For each of 11 films with (11-20) faces, the workflow calculated the band gap, ionisation energy and electron affinity with PBE0@PBE, using GPAW. The results are collected in the following table. These calculations start from structures relaxed in a preceding step with LDA.

```
crystal	crystal structure	film	band gap (eV)	ionisation energy (eV)	electron affinity (eV)
NaAlSeS(11-20)	R3m	5.4 Å	3.4	5.59	2.17
InAlN2(11-20)	P3m1	8.2 Å	2.8	6.45	3.61
Zn2CdTe3(11-20)	P3m1	4.3 Å	3.8	6.20	2.42
AlGaSbAs(11-20)	R3m	8.3 Å	2.0	5.53	3.54
Cs2ICl(11-20)	R-3m	10.0 Å	5.4	6.21	0.80
Mg2ZnCdO4(11-20)	P3m1	6.6 Å	4.0	7.29	3.24
B3SbAsP(11-20)	P3m1	6.8 Å	1.6	5.70	4.10
Mg3ZnO4(11-20)	P3m1	4.8 Å	4.8	7.12	2.30
SnC(11-20)	wurtzite	7.1 Å, H-capped	4.3	5.61	1.34
Si3Ge(11-20)	P3m1	5.8 Å, H-capped	3.5	5.89	2.36
NaNbO3(11-20)	R3c	5.4 Å	6.0	7.17	1.20
```

In general, a larger electron affinity goes along with a smaller band gap in these crystals, with some exceptions. One exception is Mg2ZnCdO4(11-20) compared with NaAlSeS(11-20). Although the electron affinity of Mg2ZnCdO4(11-20) is larger, at 3.24 eV against 2.17 eV, its band gap of 4.0 eV is larger than the 3.4 eV of NaAlSeS(11-20). The largest band gap in this set belongs to NaNbO3(11-20) (6.0 eV), and the smallest band gap belongs to B3SbAsP(11-20) (1.6 eV). For the 3 entries that contain oxygen, the band gap averages 4.9 eV, compared with 3.4 eV for all other entries.